Formation energy and volume per atom computed for crystals that contain germanium

The table lists formation energy and volume per atom for 8 crystals that contain germanium, calculated with r2SCAN in the unnamed plane-wave code.

```
crystal              formation energy (eV/atom)  volume per atom (Å³)
Sr4AlGa3Ge4 (P-6m2)                     −0.6046                 25.00
ThPt2Ge2 (I4/mmm)                       −0.8742                 19.21
SrGeF6 (Fm-3m)                          −3.2987                 18.59
Zr4SiGe7 (Cm)                           −0.6283                 18.06
GeO2 (P6_322)                           −1.7040                 17.52
TiNbGe4 (F222)                          −0.3561                 16.02
W4Si7Ge (Imm2)                          −0.2458                 13.62
SrGeO3 (R32)                            −2.1390                 12.68
```

The volume per atom does not follow the formation energy in any clear way here. The largest volume per atom belongs to Sr4AlGa3Ge4, at 25.00 Å³. The smallest volume per atom belongs to SrGeO3, at 12.68 Å³.